Calculated values of elastic constant C11, shear modulus, Poisson's ratio and elastic constant C44 for 12 crystals that contain nitrogen follow. Method: PET-OMat-S, program: UPET.

| crystal | C11 (GPa) | shear modulus (GPa) | Poisson's ratio | C44 (GPa) |
|---|---|---|---|---|
| HgIr3N (Pm-3m) | 293.10 | 43 | 0.413 | 41.5 |
| Mn6Ga2CN (P4/mmm) | 295.60 | 77 | 0.290 | 62.2 |
| ZrTi3Nb2N6 (P4/mmm) | 436.42 | 128 | 0.290 | 91.5 |
| Nb3CN (R3m) | 394.43 | 95 | 0.325 | 84.1 |
| Zr2Hf2TiN5 (R-3m) | 419.82 | 142 | 0.254 | 168.0 |
| Ta5NbN6 (P-62m) | 512.33 | 175 | 0.263 | 185.2 |
| Al5B2N7 (R3m) | 326.11 | 101 | 0.296 | 106.1 |
| Zr2Si3GeN8 (R-3m) | 319.90 | 67 | 0.366 | 62.5 |
| InBPN (R3m) | 223.03 | 66 | 0.270 | 44.0 |
| MgTiIn2N4 (P-6m2) | 219.14 | 46 | 0.348 | 75.5 |
| GeSn5N8 (I-4) | 116.08 | 45 | 0.286 | 75.6 |
| YIn2N3 (P-3m1) | 302.12 | 85 | 0.276 | 74.4 |

The shear modulus is highest for Ta5NbN6 at 175 GPa and lowest for HgIr3N at 43 GPa. Where the shear modulus is higher, the elastic constant C11 is usually higher too. MgTiIn2N4 and HgIr3N go against this: MgTiIn2N4 has the higher shear modulus (46 GPa against 43 GPa), yet its elastic constant C11 is lower, 219.14 GPa against 293.10 GPa.